For 10 crystals of space group P3m1, I computed the minimum direct gaps with Quantum ESPRESSO at the BLYP level, and the results are collected in the following table. The structures used here had previously been relaxed with r2SCAN. The mean atomic mass is fixed by the formula of each crystal and is therefore not a calculated result.

```
crystal   minimum direct gap (eV)  mean atomic mass (u)
MgZnO2                      1.997                    30
Hf2Si3C5                    1.503                    50
CdPbSe2                     1.487                   119
MgZn2Te3                    1.280                    90
AlGa2P3                     1.865                    43
CdPbTe2                     1.259                   144
Zr2Si3C5                    0.973                    33
HgPbS2                      0.769                   118
CdPbS2                      1.878                    96
Ti2Si3C5                    1.272                    24
```

- Sorting the crystals by mean atomic mass does not bring their minimum direct gaps into any recognizable pattern.
- The series CdPbS2 1.878 eV, CdPbSe2 1.487 eV, CdPbTe2 1.259 eV differs in one element only, taken from successive rows of one group. Along it, the minimum direct gap falls each time.
- CdPbSe2 and HgPbS2 are almost alike in mean atomic mass, at 119 u and 118 u, while their minimum direct gap differs clearly, being 1.487 eV for CdPbSe2 and 0.769 eV for HgPbS2.
- At 1.997 eV, the minimum direct gap of MgZnO2 is the largest in the set. The smallest minimum direct gap belongs to HgPbS2, with 0.769 eV.